The values below are calculated, not measured. They give the Debye temperature, mean nearest-neighbour distance and density of 16 crystals of the Cu3Au type, from PET-MAD-S 1.6 runs in UPET. The mean atomic mass needs no calculation. The formula fixes it.

| crystal | elastic Debye temperature (K) | mean nearest-neighbour distance (Å) | mean atomic mass (u) | density (g/cm³) |
|---|---|---|---|---|
| YSn3 | 134.31 | 3.32 | 111.3 | 7.12 |
| AgSn3 | 119.11 | 3.26 | 116.0 | 7.89 |
| NaCd3 | 161.70 | 3.18 | 90.1 | 6.58 |
| ZrIn3 | 148.88 | 3.16 | 108.9 | 8.08 |
| Cd3Pd | 196.17 | 2.98 | 110.9 | 9.88 |
| Ag3Au | 198.04 | 2.92 | 130.1 | 12.29 |
| Au3Pt | 170.50 | 2.89 | 196.5 | 19.03 |
| ZrZn3 | 359.62 | 2.85 | 71.8 | 7.28 |
| CuAg3 | 280.20 | 2.83 | 96.8 | 10.06 |
| AgPd3 | 261.78 | 2.80 | 106.8 | 11.42 |
| TaIr3 | 419.81 | 2.76 | 189.4 | 21.15 |
| AlPt3 | 312.07 | 2.76 | 153.1 | 17.17 |
| NbRh3 | 464.19 | 2.73 | 100.4 | 11.53 |
| CuIr3 | 331.26 | 2.69 | 160.1 | 19.26 |
| Cu3Ag | 308.92 | 2.64 | 74.6 | 9.55 |
| Cu3Pd | 337.25 | 2.60 | 74.3 | 9.98 |

The Debye temperature ranges from 119.11 K for AgSn3 to 464.19 K for NbRh3. The table shows a trend. When the mean nearest-neighbour distance is larger, the Debye temperature is mostly lower. Among the departures from this tendency is ZrZn3. Its mean nearest-neighbour distance of 2.85 Å exceeds the 2.64 Å of Cu3Ag, whereas its Debye temperature (359.62 K) is higher than the 308.92 K found for Cu3Ag.